### Volume per atom, elastic constant C33, Young's modulus and elastic constant C12 for a set of crystals of space group P3m1

VASP calculations at the PBEsol level gave the volume per atom, elastic constant C33, Young's modulus and elastic constant C12 of 13 crystals of space group P3m1 shown in the table.

| crystal | volume per atom (Å³) | C33 (GPa) | Young's modulus (GPa) | C12 (GPa) |
|---|---|---|---|---|
| MgBeCd2Te4 | 30.941 | 85.5 | 40 | 32 |
| ZnBeCdTe3 | 27.944 | 99.1 | 57 | 32 |
| SrCd2SbP | 26.360 | 78.1 | 65 | 36 |
| MgSnPbSe3 | 25.157 | 87.0 | 74 | 36 |
| AlIn3P4 | 24.085 | 142.0 | 88 | 51 |
| Zn6TeSe3S2 | 22.210 | 123.6 | 76 | 49 |
| AlSb2P2N | 20.915 | 92.0 | 54 | 73 |
| Si5Ge | 20.450 | 186.7 | 148 | 50 |
| TiAlCu | 14.430 | 245.0 | 123 | 72 |
| Ta3MoN2 | 12.947 | 453.1 | 306 | 148 |
| TiWC | 12.313 | 484.6 | 324 | 170 |
| HfNbMo2N4 | 10.342 | 585.9 | 387 | 229 |
| InB2N3 | 8.690 | 678.8 | 280 | 168 |

The volume per atom and the elastic constant C12 tend to change in opposite directions: crystals with a larger volume per atom mostly have a lower elastic constant C12. One exception is AlIn3P4. Its volume per atom is larger than that of Zn6TeSe3S2 (24.085 Å³ against 22.210 Å³), but its elastic constant C12, 51 GPa, is higher than that of Zn6TeSe3S2, 49 GPa. MgBeCd2Te4 has the largest volume per atom (30.941 Å³) and InB2N3 the smallest (8.690 Å³).